A table of density of states near the Fermi level and elastic constant C11 for crystals that contain platinum

This table collects calculated density of states near the Fermi level and elastic constant C11 for 12 crystals that contain platinum, obtained with PBEsol in VASP.

```
crystal              DOS within 0.2 eV of the Fermi level (states/eV per atom)  C11 (GPa)
PtPb (NiAs type)                                                         0.487        139
Ag3Pt (P6_3/mmc)                                                         0.290        221
Al5Ni4Pt (P4/mmm)                                                        0.413        221
Al2Pt (P4/mmm)                                                           0.419        233
CdPt (P4/mmm)                                                            0.272        253
Pt2Si (P-62m)                                                            0.198        281
ScPt2 (cubic Laves)                                                      0.824        292
NbCuPtRu (P4mm)                                                          0.322        314
Ti2PtW (P4/mmm)                                                          0.616        322
Al4CoPtRu2 (P4/mmm)                                                      0.423        324
AlPt5P (P4/mmm)                                                          0.139        337
MgNbPt2 (P4/mmm)                                                         0.387        343
```

In this table, the density of states near the Fermi level and the elastic constant C11 show no clear relation. Although Al2Pt and Al4CoPtRu2 are close in density of states near the Fermi level (0.419 states/eV per atom against 0.423 states/eV per atom), their elastic constants C11 are clearly apart: 233 GPa for Al2Pt and 324 GPa for Al4CoPtRu2.